The rows hold 7 molybdenum-doped crystals that contain sulfur. Their maximum gap near the Fermi level, distance to the site's neighbours and change in volume per atom are calculated values, obtained with GFN1-xTB in tblite.

<table>
<tr><th>crystal</th><th>crystal structure</th><th>defect</th><th>max. gap near the Fermi level (eV)</th><th>mean distance to neighbours (Å)</th><th>change in volume (%)</th></tr>
<tr><td>WSeS</td><td>P-6m2</td><td>Mo-doped, cell of 36 atoms</td><td>0.8</td><td>2.5354</td><td>0.038</td></tr>
<tr><td>WS2</td><td>R3m</td><td>Mo-doped, cell of 48 atoms</td><td>1.8</td><td>2.4433</td><td>0.083</td></tr>
<tr><td>W4TeS7</td><td>P3m1</td><td>Mo-doped, cell of 36 atoms</td><td>0.8</td><td>2.4401</td><td>0.146</td></tr>
<tr><td>W4Se5S3</td><td>P3m1</td><td>Mo-doped, cell of 36 atoms</td><td>1.2</td><td>2.5372</td><td>0.198</td></tr>
<tr><td>W4Se3S5</td><td>P3m1</td><td>Mo-doped, cell of 36 atoms</td><td>0.8</td><td>2.4902</td><td>0.201</td></tr>
<tr><td>W3SeS5</td><td>Cm</td><td>Mo-doped, cell of 27 atoms</td><td>1.6</td><td>2.4619</td><td>0.202</td></tr>
<tr><td>W4Se7S</td><td>P3m1</td><td>Mo-doped, cell of 36 atoms</td><td>0.9</td><td>2.5010</td><td>0.293</td></tr>
</table>

No clear link between maximum gap near the Fermi level and change in volume per atom appears here.